## Calculated values of distance to the site's neighbours, maximum gap near the Fermi level, substitution energy and change in volume per atom across antimony-doped crystals

For 10 antimony-doped crystals, the table reports the distance to the site's neighbours, maximum gap near the Fermi level, substitution energy and change in volume per atom. All entries come from r2SCAN+rVV10 calculations that we run in the unnamed plane-wave code.

| crystal | crystal structure | defect | mean distance to neighbours (Å) | max. gap near the Fermi level (eV) | substitution energy (eV) | change in volume (%) |
|---|---|---|---|---|---|---|
| ZrSiO4 | I4_1/amd | Sb-doped, cell of 36 atoms | 1.92 | 2.8 | 8.5 | 4.2 |
| WMoS4 | P-6m2 | Sb-doped, cell of 24 atoms | 2.76 | 0.8 | 3.0 | 3.0 |
| GaN | wurtzite | Sb-doped, cell of 36 atoms | 2.25 | 1.3 | 4.9 | 2.9 |
| AlN | zinc blende | Sb-doped, cell of 54 atoms | 2.19 | 2.9 | 8.0 | 2.6 |
| Si2Ge3Sn | Cm | Sb-doped, cell of 36 atoms | 2.61 | 0.4 | 0.9 | 1.2 |
| Ag3SeNO3 | R3c | Sb-doped, cell of 32 atoms | 1.92 | 0.6 | -0.8 | 0.6 |
| SnS2 | CdI2 type | Sb-doped, −1.6% biaxial strain in the (0001) plane, cell of 54 atoms | 2.60 | 1.2 | 1.3 | 0.0 |
| Si9Sn | R3m | Sb-doped, cell of 40 atoms | 2.56 | 0.4 | 0.4 | -0.4 |
| SrAgBiSe3 | P2_1/m | Sb-doped, cell of 24 atoms | 2.90 | 1.1 | 0.5 | -0.7 |
| PbO | Pbcm | Sb-doped, cell of 32 atoms | 2.11 | 2.3 | 0.9 | -1.7 |

Sb-doped ZrSiO4 has the largest change in volume per atom in the table (4.2 %), and Sb-doped PbO has the smallest change in volume per atom (-1.7 %). A larger change in volume per atom mostly goes with a higher substitution energy in this set. Compared with Sb-doped PbO, Sb-doped Ag3SeNO3 has a larger change in volume per atom (0.6 % against -1.7 %), yet a lower substitution energy (-0.8 eV against 0.9 eV), contrary to the trend. We consider only neutral defects, and their energies use the pure elements as reference for added or removed atoms.